The following table summarises calculated surface energy and mean nearest-neighbour distance for 18 films with (110) faces, obtained with PET-MAD-S 1.6 in UPET 0.3.1.

| crystal | crystal structure | film | surface energy (J/m²) | mean nearest-neighbour distance (Å) |
|---|---|---|---|---|
| InAuSn(110) | I4mm | 4.7 Å | 0.5 | 2.9164 |
| MgAg(110) | CsCl type | 7.0 Å | 1.0 | 2.8028 |
| ScAuSn(110) | half-Heusler | 6.8 Å | 1.4 | 2.7689 |
| W(110) | bcc | 11.2 Å | 3.5 | 2.6867 |
| MgCuSn(110) | half-Heusler | 10.9 Å | 1.1 | 2.6354 |
| HgSe(110) | zinc blende | 6.6 Å | 0.2 | 2.6277 |
| CuPd(110) | CsCl type | 14.7 Å | 1.7 | 2.5683 |
| AlRu(110) | CsCl type | 17.0 Å | 2.4 | 2.5679 |
| Al2Pt(110) | antifluorite | 16.8 Å | 1.4 | 2.5191 |
| Al4CuW(110) | Cmme | 9.0 Å | 1.4 | 2.5115 |
| HgS(110) | zinc blende | 4.2 Å | 0.2 | 2.4708 |
| Hf2TiC3(110) | I4/mmm | 6.8 Å | 1.9 | 2.1913 |
| SnPbO2(110) | Imma | 7.9 Å | 0.5 | 2.1642 |
| ZrHf2Ti2N5(110) | I4/mmm | 4.4 Å | 1.5 | 2.1430 |
| AlRe2B2(110) | Cmmm | 5.8 Å | 2.9 | 2.0671 |
| ScAlN2(110) | P4/mmm | 4.3 Å | 1.3 | 2.0389 |
| ZnO(110) | rock salt | 9.1 Å | 1.8 | 2.0379 |
| ZnBeO2(110) | I-42d | 4.5 Å | 1.3 | 1.6359 |

- Comparing the mean nearest-neighbour distance with the surface energy across the table reveals no clear trend.
- The mean nearest-neighbour distance is nearly identical for AlRe2B2(110) and ScAlN2(110), at 2.0671 Å and 2.0389 Å, but their surface energy differs markedly, being 2.9 J/m² and 1.3 J/m² respectively.
- Of the crystals listed, InAuSn(110) has the largest mean nearest-neighbour distance (2.9164 Å), while the smallest mean nearest-neighbour distance belongs to ZnBeO2(110) (1.6359 Å).